Single layers that contain sulfur: calculated band gap, ionisation energy, mean nearest-neighbour distance and energy above the bulk

For 13 single layers that contain sulfur we collect here the band gap, ionisation energy, mean nearest-neighbour distance and energy above the bulk, obtained from calculations with r2SCAN+D3(BJ)-ATM in the unnamed code.

```
crystal     band gap (eV)  ionisation energy (eV)  mean nearest-neighbour distance (Å)  energy above the bulk (J/m²)
CaBiS2F              1.00                    5.02                                 2.49                           0.5
MoSeS                1.68                    5.81                                 2.44                           0.3
NbReMoS6             1.21                    5.82                                 2.40                           0.3
WS2                  1.96                    5.93                                 2.41                           0.3
BiSbS3               1.08                    6.10                                 2.61                           0.2
MoS2                 1.75                    6.13                                 2.40                           0.3
ZrS3                 1.51                    6.30                                 2.34                           0.3
GaS                  2.81                    6.47                                 2.33                           0.2
ZrHfS4               1.54                    6.75                                 2.55                           0.3
ZrHfSn2S8            1.67                    6.93                                 2.54                           0.2
SnS2                 1.97                    7.11                                 2.57                           0.2
V2Pd3S8              1.99                    7.15                                 2.17                           0.4
Li3AlGa2S6           3.24                    7.30                                 2.32                           0.2
```

The band gap and the ionisation energy broadly go together: where the band gap is larger, the ionisation energy is usually higher as well. The tendency breaks down for WS2 and ZrHfS4: WS2 has the larger band gap of the two (1.96 eV against 1.54 eV), yet its ionisation energy (5.93 eV) is lower than that of ZrHfS4 (6.75 eV).

The band gap is largest for Li3AlGa2S6 (3.24 eV) and smallest for CaBiS2F (1.00 eV). With a band gap of 1.96 eV for WS2 and 1.99 eV for V2Pd3S8, the two crystals are close in this respect, but their ionisation energy values of 5.93 eV and 7.15 eV are clearly apart.